## Table: net spin moments per atom for crystals of space group P6_3/mmc that contain iron

Below are 7 crystals of space group P6_3/mmc that contain iron with their net spin moments per atom, as calculated in FLEUR MaX-R8.1 with WC. We relaxed the structures with PBEsol first and then ran the calculations on them. Keep in mind that the mean atomic mass is worked out from the formula alone.

```
crystal	net moment per atom (μB)	mean atomic mass (u)
Fe2Pd	1.958	72.7
Fe3Sn	1.635	71.6
GaFe3	1.557	59.3
Fe3Ge	1.540	60.0
FeSi	0.650	42.0
TiFe2	0.368	53.2
Be2Fe	0.000	24.6
```

In terms of net spin moment per atom, Be2Fe sits at the low end with 0.000 μB and Fe2Pd at the high end with 1.958 μB. On the whole, the net spin moment per atom and the mean atomic mass go up together: a larger net spin moment per atom tends to come with a higher mean atomic mass. The trend breaks for GaFe3 and Fe3Ge. GaFe3 has a net spin moment per atom of 1.557 μB and Fe3Ge one of 1.540 μB, yet the mean atomic mass is 59.3 u for GaFe3 and 60.0 u for Fe3Ge, so lower for GaFe3.